Calculations with PBEsol in the unnamed plane-wave code gave the density of states near the Fermi level, maximum shift of a host atom, defect formation energy and outward shift of the neighbours listed here for 15 point defects in crystals that contain chromium.

| crystal | crystal structure | defect | DOS within 0.4 eV of the Fermi level (states/eV per atom) | max. shift of a host atom (Å) | defect formation energy (eV) | mean outward shift of neighbours (Å) |
|---|---|---|---|---|---|---|
| Cr5P4I4 | P3m1 | Cr vacancy (site 1 of 3), cell of 25 atoms | 0.392 | 0.74 | 0.5 | 0.629 |
| Zn3CrAs2Cl2 | Cmm2 | As-on-Zn antisite (site 1 of 2), cell of 32 atoms | 0.230 | 0.72 | 1.4 | 0.351 |
| CrCoS2Br2 | – | Co vacancy, sheet, cell of 35 atoms | 0.393 | 0.34 | 1.9 | 0.144 |
| CrB | Cmcm | Cr-on-B antisite, cell of 24 atoms | 0.670 | 0.14 | 3.6 | 0.099 |
| ThCr4Al8 | I4/mmm | Th-on-Al antisite (12-fold site), cell of 26 atoms | 0.754 | 0.24 | 2.0 | 0.082 |
| Cr5Te8 | C2/m | Te vacancy (site 1 of 3), cell of 25 atoms | 0.432 | 0.10 | 2.2 | 0.081 |
| Zr4CrN5 | Immm | Zr vacancy (site 2 of 2), cell of 29 atoms | 0.317 | 0.16 | 4.1 | 0.072 |
| CrMo3N4 | P-6m2 | Cr vacancy, cell of 31 atoms | 0.448 | 0.18 | 1.9 | 0.049 |
| CrMo3C2N2 | P-6m2 | N-on-C antisite, cell of 32 atoms | 0.410 | 0.02 | -1.1 | 0.004 |
| CrMoCN | P-6m2 | C-on-N antisite, cell of 32 atoms | 0.367 | 0.01 | 1.0 | 0.002 |
| HfCr2 | P6_3/mmc | Cr vacancy (site 1 of 2), cell of 35 atoms | 0.988 | 0.07 | 3.4 | -0.025 |
| CrAsP | C2/m | P-on-As antisite, cell of 36 atoms | 0.371 | 0.05 | -0.4 | -0.027 |
| Cr2GaC | P6_3/mmc | Cr vacancy, cell of 31 atoms | 0.774 | 0.08 | 1.7 | -0.076 |
| TaCr2 | P6_3/mmc | Cr vacancy (site 1 of 2), cell of 35 atoms | 0.974 | 0.10 | 2.9 | -0.077 |
| Nb3CrS6 | P6_322 | Cr-on-Nb antisite (site 2 of 2), cell of 40 atoms | 0.282 | 0.15 | 2.1 | -0.107 |

A larger outward shift of the neighbours tended to go with a larger maximum shift of a host atom. This did not hold for the N-on-C antisite in CrMo3C2N2 and the Cr-on-Nb antisite in Nb3CrS6. The N-on-C antisite in CrMo3C2N2 had a larger outward shift of the neighbours (0.004 Å, against -0.107 Å for the Cr-on-Nb antisite in Nb3CrS6), and yet its maximum shift of a host atom was smaller: 0.02 Å against 0.15 Å.

We considered neutral defects only, and their energies refer to the pure elements as the source and sink of atoms.